For 6 crystals that contain platinum, the product of resistivity and mean free path and formation energy given here come from LDA calculations run in SIESTA 5.4.2. Values of mean atomic mass come from the chemical formula rather than from the calculations.

```
crystal            resistivity × mean free path (×10⁻¹⁶ Ω m²)  formation energy (eV/atom)  mean atomic mass (u)
PtIr (R-3m)                                               4.1                      0.0877                 193.7
CuPt2 (CdI2 type)                                         5.4                     -0.0791                 151.2
Ag3Pt (Pmmm)                                             10.6                      0.0116                 129.7
CuPt (R-3m)                                               7.9                     -0.1375                 129.3
PtSe2 (CdI2 type)                                        26.1                     -0.3657                 117.7
Cu3Pt (Pmmm)                                              9.2                     -0.0775                  96.4
```

In general, the product of resistivity and mean free path is smaller where the mean atomic mass is higher. The tendency does not hold for Ag3Pt and CuPt. With a higher mean atomic mass (129.7 u against 129.3 u), Ag3Pt still has a larger product of resistivity and mean free path (10.6 ×10⁻¹⁶ Ω m² against 7.9 ×10⁻¹⁶ Ω m²).